**Computed bulk modulus, Poisson's ratio and volume per atom of crystals that contain zirconium**

We report the bulk modulus, Poisson's ratio and volume per atom of 16 crystals that contain zirconium. Each value was calculated with SevenNet-l3i5, as implemented in SevenNet.

| crystal | structure | bulk modulus (GPa) | Poisson's ratio | volume per atom (Å³) |
|---|---|---|---|---|
| Zr2HfN3 | Immm | 250.9 | 0.2895 | 12.055 |
| BaSrZrTiO6 | Pmm2 | 129.8 | 0.2667 | 14.081 |
| Zr2HfTiN4 | C2 | 260.1 | 0.2913 | 11.566 |
| ZrHf3Si2Ge2 | Pm | 123.2 | 0.3042 | 18.008 |
| ZrCuP | P-62m | 138.6 | 0.3542 | 15.164 |
| ZrTiMo2C4 | C2/m | 260.9 | 0.2729 | 11.005 |
| ZrHf3O8 | P-1 | 169.7 | 0.3888 | 11.386 |
| ZrTi2N | Cmmm | 114.7 | 0.3285 | 15.271 |
| ZrHfCrN3 | Imm2 | 218.5 | 0.3075 | 11.050 |
| BaZr2SnO6 | Pmm2 | 111.9 | 0.3004 | 15.354 |
| Zr2Ta3NbN6 | P-6m2 | 292.0 | 0.2856 | 11.203 |
| Ba3Zr2SnO9 | P-3m1 | 148.3 | 0.2523 | 15.136 |
| ZrTaN2 | P-6 | 271.0 | 0.3293 | 12.360 |
| ZrHfTiGeO8 | P2 | 176.4 | 0.3835 | 12.870 |
| ZrC | rock salt | 223.8 | 0.2263 | 13.176 |
| ZrRh3B2 | P6/mmm | 231.0 | 0.3683 | 12.863 |

The highest Poisson's ratio in the set belongs to ZrHf3O8, at 0.3888, while ZrC has the lowest Poisson's ratio, at 0.2263. Across these crystals, the Poisson's ratio does not follow the bulk modulus in any clear way. For the 3 crystals that contain barium, the mean Poisson's ratio is 0.2731. The remaining crystals average 0.3177.